**Shear modulus and maximum zone-centre phonon frequency without LO shift of crystals of space group Pm**

The table below lists the shear modulus and maximum zone-centre phonon frequency without LO shift of 15 crystals of space group Pm. All values were calculated with MACE-MPA-0 in MACE 0.3.16.

```
crystal	shear modulus (GPa)	max. phonon at Γ, no LO shift (cm⁻¹)
Li4Mg2SiGeO8	46.4	852.2
AlCd2Ni	21.1	286.2
Zr2NbCN2	93.7	589.2
Ti7PdSi8	65.5	391.4
Hf3PtSi4	26.7	334.7
NbV2CN2	77.6	618.8
Cu3Ag3Sn2	21.1	158.3
NbSi2GeO8	139.4	848.6
Co3NiGe2	73.5	283.3
MgBe3O4	89.9	858.7
Al2Ga2SbP3	38.1	414.8
AlCd2Pd	20.5	272.2
AlGaSbP	32.6	401.4
Pt8Si7Ge	62.9	368.9
Hf5GeN8	42.8	698.3
```

The shear modulus and the maximum zone-centre phonon frequency without LO shift seem to follow each other: in most cases, a crystal with a higher shear modulus also has a higher maximum zone-centre phonon frequency without LO shift. Co3NiGe2 departs from this tendency: its shear modulus is higher than that of Al2Ga2SbP3 (73.5 GPa against 38.1 GPa), yet its maximum zone-centre phonon frequency without LO shift is lower (283.3 cm⁻¹ against 414.8 cm⁻¹). Of the crystals in the table, NbSi2GeO8 has the highest shear modulus, at 139.4 GPa, and AlCd2Pd has the lowest shear modulus, at 20.5 GPa.